### Computed band gap, surface energy, mean nearest-neighbour distance and electron affinity of selected films with (11-20) faces that contain sulfur

The table lists the band gap, surface energy, mean nearest-neighbour distance and electron affinity of 9 films with (11-20) faces that contain sulfur. All values were calculated with PBE in VASP.

| crystal | crystal structure | film | band gap (eV) | surface energy (J/m²) | mean nearest-neighbour distance (Å) | electron affinity (eV) |
|---|---|---|---|---|---|---|
| ZnS(11-20) | P6_3mc | 5.8 Å | 2.64 | 0.42 | 2.29 | 3.55 |
| Zn4CdSeS4(11-20) | R3m | 3.9 Å | 2.62 | 0.22 | 2.30 | 3.49 |
| Zn3Se2S(11-20) | P3m1 | 8.0 Å | 2.01 | 0.31 | 2.37 | 3.83 |
| ZnCd2SeS2(11-20) | P3m1 | 6.2 Å | 1.75 | 0.29 | 2.44 | 4.08 |
| ZnHgTeS(11-20) | P3m1 | 8.6 Å | 1.14 | 0.14 | 2.44 | 4.42 |
| NaS(11-20) | P6_3/mmc | 9.0 Å | 1.41 | 0.38 | 2.47 | 2.67 |
| MgCd2SeS2(11-20) | P3m1 | 8.4 Å | 1.98 | 0.37 | 2.49 | 4.14 |
| Sn2Pb3SeS4(11-20) | R3m | 4.2 Å | 1.45 | 0.13 | 2.69 | 3.22 |
| SnPb2SeS2(11-20) | P3m1 | 8.5 Å | 1.05 | 0.20 | 2.73 | 3.36 |

The band gap and the mean nearest-neighbour distance tend to move in opposite directions. This holds for most entries. An exception appears with MgCd2SeS2(11-20) and ZnHgTeS(11-20). With 1.98 eV, MgCd2SeS2(11-20) has the larger band gap, while ZnHgTeS(11-20) has 1.14 eV. The mean nearest-neighbour distance of MgCd2SeS2(11-20), 2.49 Å, is larger than the 2.44 Å of ZnHgTeS(11-20). The band gap ranges from 1.05 eV for SnPb2SeS2(11-20) to 2.64 eV for ZnS(11-20).